# Density of states near the Fermi level and defect formation energy across niobium vacancies

We calculated density of states near the Fermi level and defect formation energy for 17 niobium vacancies with r2SCAN, using VASP 6.6.1. The table gives the results.

\begin{tabular}{lrrrr}
\hline
crystal & crystal structure & defect & DOS within 0.4 eV of the Fermi level (states/eV per atom) & defect formation energy (eV) \\
\hline
Nb4WCN4 & P3m1 & Nb vacancy (site 2 of 4), cell of 39 atoms & 0.14 & 3.78 \\
Hf2NbCN2 & P3m1 & Nb vacancy, cell of 23 atoms & 0.17 & 2.45 \\
NbN & WC type & Nb vacancy, cell of 35 atoms & 0.18 & 3.77 \\
Ta2Nb3N5 & P-6m2 & Nb vacancy (site 1 of 2), cell of 39 atoms & 0.20 & 3.98 \\
TaNb3N4 & Cm & Nb vacancy (site 2 of 3), cell of 23 atoms & 0.20 & 3.51 \\
Ta2NbN3 & P3 & Nb vacancy (3-fold site), cell of 35 atoms & 0.21 & 4.87 \\
Ta3Nb4VN8 & Cm & Nb vacancy (site 2 of 4), cell of 31 atoms & 0.21 & 4.02 \\
NbWC2 & P-6m2 & Nb vacancy, cell of 31 atoms & 0.21 & 3.91 \\
Nb2PC & P6\_3/mmc & Nb vacancy, cell of 31 atoms & 0.27 & 3.65 \\
Nb7MoN8 & Pmm2 & Nb vacancy (site 5 of 5), cell of 31 atoms & 0.28 & 2.50 \\
Nb3AlC2 & P6\_3/mmc & Nb vacancy (3-fold site), cell of 47 atoms & 0.28 & 3.85 \\
Ta2NbSi6 & C222 & Nb vacancy, cell of 35 atoms & 0.28 & 4.04 \\
TaNbN2 & P-3m1 & Nb vacancy, cell of 35 atoms & 0.32 & 2.69 \\
NbVC2 & R-3m & Nb vacancy, cell of 27 atoms & 0.37 & 4.27 \\
NbMo2 & CdI2 type & Nb vacancy, cell of 26 atoms & 0.64 & 3.38 \\
Nb3Ir & Pm-3n & Nb vacancy, cell of 31 atoms & 0.71 & 2.65 \\
Nb2PtIrMo4 & Pm & Nb vacancy (site 1 of 2), cell of 31 atoms & 0.92 & 2.91 \\
\hline
\end{tabular}

The density of states near the Fermi level ranges from 0.14 states/eV per atom for the Nb vacancy in Nb4WCN4 to 0.92 states/eV per atom for the Nb vacancy in Nb2PtIrMo4. Across these crystals, the defect formation energy gives no clear indication of the density of states near the Fermi level. Averaged over the 3 crystals that contain molybdenum, the density of states near the Fermi level is 0.61 states/eV per atom. For the rest it is 0.27 states/eV per atom. The Nb vacancy in TaNbN2 and the Nb vacancy in Nb3Ir match closely in defect formation energy, at 2.69 eV and 2.65 eV, while their density of states near the Fermi level values, 0.32 states/eV per atom and 0.71 states/eV per atom, are clearly apart.

Defect energies are for neutral defects, with atoms exchanged with the pure elements.